**A table of formation energy, elastic constant C12 and density for crystals that contain tantalum**

Here we look at 9 crystals that contain tantalum. For each one, the table gives the formation energy, elastic constant C12 and density as calculated with PET-OMAD-S using UPET 0.3.1.

| crystal | structure | formation energy (eV/atom) | C12 (GPa) | density (g/cm³) |
|---|---|---|---|---|
| HfTa2Si3C6 | P3m1 | -0.0059 | 109.2 | 7.7 |
| TaNb4C5 | R-3m | -0.6409 | 169.2 | 9.2 |
| TaVN2 | P321 | -1.2346 | 227.9 | 10.5 |
| Ti2TaBi | P4/mmm | -0.1100 | 111.0 | 10.9 |
| ZrTa2Nb2N5 | I4/mmm | -1.3111 | 313.2 | 11.0 |
| TaAlRu2 | Heusler | -0.7072 | 147.1 | 11.9 |
| TaWSiC | R3m | -0.2151 | 164.4 | 12.7 |
| HfTa2C3 | I4/mmm | -0.8246 | 246.6 | 14.1 |
| Ta3Pb | Pm-3n | 0.2464 | 109.0 | 16.7 |

A quick scan shows that the elastic constant C12 ranges from 109.0 GPa for Ta3Pb up to 313.2 GPa for ZrTa2Nb2N5. One trend stands out: when the elastic constant C12 is higher, the formation energy is in most cases lower. Not every pair follows it. Compare TaNb4C5 and TaAlRu2: the elastic constant C12 of TaNb4C5 is 169.2 GPa, that of TaAlRu2 is 147.1 GPa, but for the formation energy we find -0.6409 eV/atom for TaNb4C5 and -0.7072 eV/atom for TaAlRu2, so the formation energy of TaNb4C5 is higher.